Calculated mean nearest-neighbour distance and Young's modulus of crystals of space group I4/mmm

The table below lists the mean nearest-neighbour distance and Young's modulus of 14 crystals of space group I4/mmm, which I calculated with EAM in LAMMPS.

| crystal | mean nearest-neighbour distance (Å) | Young's modulus (GPa) |
|---|---|---|
| TaWMo10 | 2.732 | 314 |
| TaW2 | 2.769 | 314 |
| Al2CoNi | 2.457 | 226 |
| Fe4Ni | 2.445 | 199 |
| Fe3Co2 | 2.454 | 189 |
| Pd5Pt3 | 2.743 | 175 |
| Ni3Pd | 2.571 | 159 |
| CoNi2Pd | 2.575 | 153 |
| CoCu2 | 2.531 | 148 |
| Fe4Ni3Pt | 2.517 | 135 |
| Fe2CoPd | 2.604 | 128 |
| Fe2CoNi | 2.514 | 123 |
| Co4Cu3Ag | 2.543 | 121 |
| Fe2CoPt | 2.562 | 119 |

Consider Fe2CoNi 123 GPa, Fe2CoPd 128 GPa, Fe2CoPt 119 GPa. Each step replaces an element by the next one down the same group, but the Young's modulus does not follow a single direction. A plot of Young's modulus against mean nearest-neighbour distance for these crystals would show no clear trend. A near match in mean nearest-neighbour distance, 2.732 Å for TaWMo10 and 2.743 Å for Pd5Pt3, does not carry over to the Young's modulus, which is 314 GPa and 175 GPa.